## Lattice parameter a and density in crystals with the antifluorite structure, computed values

Calculated values only: lattice parameter a and density of 8 crystals with the antifluorite structure, obtained with VASP 6.6.1 at the PBE level. Mean atomic masses come from the formulas, not from the calculations.

```json
[
  {"crystal": "Mn2C", "a (Å)": 4.91, "density (g/cm³)": 6.86, "mean atomic mass (u)": 40.63},
  {"crystal": "Ni2O", "a (Å)": 5.05, "density (g/cm³)": 6.87, "mean atomic mass (u)": 44.46},
  {"crystal": "Ge2P", "a (Å)": 6.25, "density (g/cm³)": 4.79, "mean atomic mass (u)": 58.74},
  {"crystal": "Ge2As", "a (Å)": 6.49, "density (g/cm³)": 5.36, "mean atomic mass (u)": 73.39},
  {"crystal": "Ge2Sb", "a (Å)": 6.84, "density (g/cm³)": 5.55, "mean atomic mass (u)": 89.01},
  {"crystal": "Cs2Sn", "a (Å)": 9.30, "density (g/cm³)": 3.17, "mean atomic mass (u)": 128.18},
  {"crystal": "Pd2Pt", "a (Å)": 6.06, "density (g/cm³)": 12.15, "mean atomic mass (u)": 135.97},
  {"crystal": "Ir2P", "a (Å)": 5.59, "density (g/cm³)": 15.77, "mean atomic mass (u)": 138.47}
]
```

The lattice parameter a mostly runs against the density here, with some exceptions. Compare Ge2Sb with Ge2P. The density of Ge2Sb is 5.55 g/cm³, that of Ge2P 4.79 g/cm³, and yet the lattice parameter a of Ge2Sb (6.84 Å) is larger than that of Ge2P (6.25 Å). Between Mn2C (4.91 Å) and Cs2Sn (9.30 Å) lies the whole spread of lattice parameter a in this table. Densities from PBE are usually slightly too low, because its volumes are slightly larger than measured.